# Computed values for point defects in crystals that contain arsenic: change in volume per atom, distance to the site's neighbours and substitution energy

We look at 13 point defects in crystals that contain arsenic in this table. The columns hold the change in volume per atom, distance to the site's neighbours and substitution energy. Every value was calculated with UPET 0.3.1 using PET-MAD-S 1.6.

```
crystal        crystal structure                                                              defect  change in volume (%)  mean distance to neighbours (Å)  substitution energy (eV)
Ga6Sb3As2P                    Cm                                          Si-doped, cell of 24 atoms                -2.571                             2.40                       0.5
GaInAs2                    P-4m2                                          Zn-doped, cell of 32 atoms                -1.812                             2.44                       0.3
ZnSiBiAs                     R3m                                           P-doped, cell of 28 atoms                -0.767                             2.34                      -0.1
In2AsP                       R3m  Cd-doped, +3% biaxial strain in the (0001) plane, cell of 28 atoms                -0.189                             2.64                       0.8
Al3Ga3SbAs3P2               P31m                                          Zn-doped, cell of 36 atoms                -0.106                             2.45                       0.5
In6SbAs5                      Pm                                          Ge-doped, cell of 24 atoms                -0.004                             2.60                       1.3
YCuAs2                    P4/nmm                                          Ga-doped, cell of 32 atoms                 0.017                             2.43                       1.6
AlIn3As3P                   P3m1                                          Sn-doped, cell of 32 atoms                 0.262                             2.58                       0.7
Mg2AsH                    P4/mmm                                          Ge-doped, cell of 32 atoms                 0.463                             2.76                       1.7
Be2Si2As3P                    Pm                                          Sb-doped, cell of 32 atoms                 2.277                             2.59                       1.4
GaB3SbAs3                   Pmm2                                          Zn-doped, cell of 32 atoms                 2.682                             2.44                      -0.2
Y2AsBr3                   P4/mmm                                          Sn-doped, cell of 24 atoms                 2.749                             3.11                       1.8
Li2Mg3As2S                P4/mmm                                           I-doped, cell of 32 atoms                 3.200                             2.89                       2.0
```

Start with the extremes. I-doped Li2Mg3As2S has the highest substitution energy in the table, at 2.0 eV. Zn-doped GaB3SbAs3 has the lowest, at -0.2 eV. The distance to the site's neighbours and the substitution energy tend to rise together in this table. A crystal with a larger distance to the site's neighbours will most often have a higher substitution energy. A few may break the pattern. Not every pair follows the trend. For Sn-doped AlIn3As3P the distance to the site's neighbours is 2.58 Å and the substitution energy is 0.7 eV. For Ga-doped YCuAs2 they are 2.43 Å and 1.6 eV. So Sn-doped AlIn3As3P has the larger distance to the site's neighbours, but its substitution energy is lower. Zn-doped GaB3SbAs3 and Si-doped Ga6Sb3As2P likewise go against the tendency. With 2.44 Å, Zn-doped GaB3SbAs3 has a larger distance to the site's neighbours than Si-doped Ga6Sb3As2P, which has 2.40 Å. But the substitution energy of Zn-doped GaB3SbAs3 is lower: -0.2 eV, compared with 0.5 eV for Si-doped Ga6Sb3As2P. Look at the 4 crystals that contain gallium. On average their substitution energy is 0.3 eV. For all the others it is 1.2 eV. Compare Zn-doped Al3Ga3SbAs3P2 and Ga-doped YCuAs2. Their distance to the site's neighbours is nearly the same: 2.45 Å and 2.43 Å. Their substitution energy is clearly not: 0.5 eV and 1.6 eV. We treat neutral defects only. Their energies assume the atoms come from, or go to, the pure elements.